## Crystals of space group C2/m: band gap on the k-point mesh and net spin moment per atom

The values in the following table are the band gap on the k-point mesh and net spin moment per atom of 11 crystals of space group C2/m. I obtained them from PBE+U calculations carried out in VASP 6.6.1. Gaps under 0.1 eV are given as zero.

```
crystal     gap on the k-point mesh (eV)  net moment per atom (μB)
Fe7IrO12                            0.00                     1.550
Gd3NiIr                             0.00                     4.442
Mn4In2O9                            0.23                     1.000
TlFe5O8                             0.82                     0.500
Fe2Co3O5                            1.20                     1.700
Ba2YFe3O7                           1.36                     0.077
Rb2Ni3PdO6                          1.58                     0.167
Ti3VTl2O9                           1.92                     0.067
VCo3AsO8                            2.18                     0.000
NiMoO4                              3.24                     0.333
Ca3V2O8                             3.45                     0.000
```

A mean net spin moment per atom of 0.022 μB for the 3 crystals that contain vanadium stands against a mean of 1.221 μB for all others. I see a general tendency for the net spin moment per atom to be smaller in crystals whose band gap on the k-point mesh is larger. The net spin moment per atom of Fe2Co3O5 is larger than that of Mn4In2O9 (1.700 μB against 1.000 μB), even though Fe2Co3O5 has the larger band gap on the k-point mesh (1.20 eV against 0.23 eV).